Computed values for crystals of space group P-4m2: density and band gap

Each row of the table is one of 18 crystals of space group P-4m2. The density and band gap are given for each. The calculations used PBE and were run in VASP 6.6.1.

```
crystal	density (g/cm³)	band gap (eV)
Si3GeO8	2.2	4.60
CaLi2O2	1.9	3.46
Be3CdS4	3.3	2.87
Be3CdSe4	4.7	2.21
Be3CdTe4	5.2	1.79
Ga3InP4	4.2	1.11
AlB3As4	4.4	1.00
Zn3CdTe4	5.5	0.87
Cd4SeS3	4.6	0.84
Si3Sn	3.5	0.23
PrGa2Sb3	6.8	0.00
GaIn3Sb2N2	6.0	0.00
Zr3Si2F	5.4	0.00
Sc2Ga4S	5.0	0.00
AlGa5Sb6	5.1	0.00
Y3NbO2	5.6	0.00
Bi2TeO3	9.2	0.00
Ir3Sn	16.2	0.00
```

Now follow one group of the periodic table: Be3CdS4 2.87 eV, Be3CdSe4 2.21 eV, Be3CdTe4 1.79 eV. Only one element changes, moving down the group. The band gap falls at each step. Now compare band gap and density. Crystals with a larger band gap mostly have a lower density. This is a tendency, not a strict rule. Not every pair follows the trend. For Be3CdTe4 the band gap is 1.79 eV and the density is 5.2 g/cm³. For Si3Sn they are 0.23 eV and 3.5 g/cm³. So Be3CdTe4 has the larger band gap, but its density is higher.